# Results for point defects in crystals that contain strontium, change in volume per atom and distance to the site's neighbours

I calculated the change in volume per atom and distance to the site's neighbours of 10 point defects in crystals that contain strontium with r2SCAN in VASP. The results are in the table.

| crystal | crystal structure | defect | change in volume (%) | mean distance to neighbours (Å) |
|---|---|---|---|---|
| SrLiSb | Pnma | Se-doped, cell of 24 atoms | -1.771 | 3.2842 |
| SrIr2 | cubic Laves | Au-doped, cell of 24 atoms | 0.992 | 2.8245 |
| SrIn2As2 | P6_3/mmc | P-doped, cell of 30 atoms | -0.753 | 2.6526 |
| SrGa2 | P6/mmm | Ca-doped, cell of 24 atoms | -1.173 | 3.4202 |
| SrBi2O6 | P-31m | Ge-doped, cell of 27 atoms | -3.405 | 1.9070 |
| Sr3SiO | Pnma | 12.5% P | 4.550 | 2.8080 |
| SrPtAs | P6_3/mmc | 12.5% Ca | -0.900 | 3.3039 |
| Sr3P4 | Fdd2 | Si-doped, cell of 28 atoms | 0.984 | 2.2663 |
| SrSnO3 | R-3 | V-doped, cell of 30 atoms | -2.026 | 1.9843 |
| SrCd2AsP | P4mm | Au-doped, cell of 30 atoms | -0.732 | 3.0785 |

The change in volume per atom ranges from -3.405 % for Ge-doped SrBi2O6 to 4.550 % for Sr3SiO with 12.5% P. For this set, the change in volume per atom and the distance to the site's neighbours appear unrelated.